The table below lists the volume per atom and effective electron mass of 16 crystals that contain zinc, all calculated with PBEsol in VASP 6.6.1.

| crystal | structure | volume per atom (Å³) | electron mass (mₑ) |
|---|---|---|---|
| Mg5Zn2O7 | C2/m | 9.5 | 0.31 |
| Mg4ZnCdO6 | P2/m | 10.1 | 0.29 |
| CaHf2ZnO4F4 | Cm | 11.6 | 0.63 |
| MgZn3O4 | Cm | 11.9 | 0.20 |
| MgZn7O8 | Pm | 11.9 | 0.17 |
| Zn6WMoN8 | Pm | 12.1 | 1.45 |
| SrHf2ZnO6 | P4/mmm | 13.4 | 0.28 |
| Zn3SeS2 | P3m1 | 20.3 | 0.14 |
| Mg3Zn5Se8 | Pm | 23.8 | 0.13 |
| Na4ZnAsP | R3m | 25.5 | 0.17 |
| Zn3Te2Se | I-4m2 | 26.0 | 0.08 |
| Ba3ZnP2O | P4/mmm | 30.1 | 0.43 |
| Mg3Zn2CdTe6 | P31m | 31.6 | 0.11 |
| ZnCd4Te4Se | R3m | 31.7 | 0.05 |
| ZnCd2HgTe4 | Pm | 32.7 | 0.03 |
| MgZnCd3Te5 | R3m | 32.8 | 0.08 |

The effective electron mass and the volume per atom broadly move in opposite directions. Where the effective electron mass is larger, the volume per atom is usually smaller. A counterexample is provided by Ba3ZnP2O, whose effective electron mass of 0.43 mₑ is larger than the 0.17 mₑ of MgZn7O8, while its volume per atom of 30.1 Å³ is larger than that of MgZn7O8, which is 11.9 Å³. The same kind of departure appears for Zn6WMoN8 and Mg4ZnCdO6. The effective electron mass is larger for Zn6WMoN8 than for Mg4ZnCdO6 (1.45 mₑ and 0.29 mₑ), and yet the volume per atom of Zn6WMoN8 is larger (12.1 Å³, compared with 10.1 Å³). For the 5 crystals that contain tellurium, the volume per atom averages 31.0 Å³. The remaining entries average 16.4 Å³. At 32.8 Å³, the volume per atom of MgZnCd3Te5 is largest among these crystals, and at 9.5 Å³, that of Mg5Zn2O7 is smallest.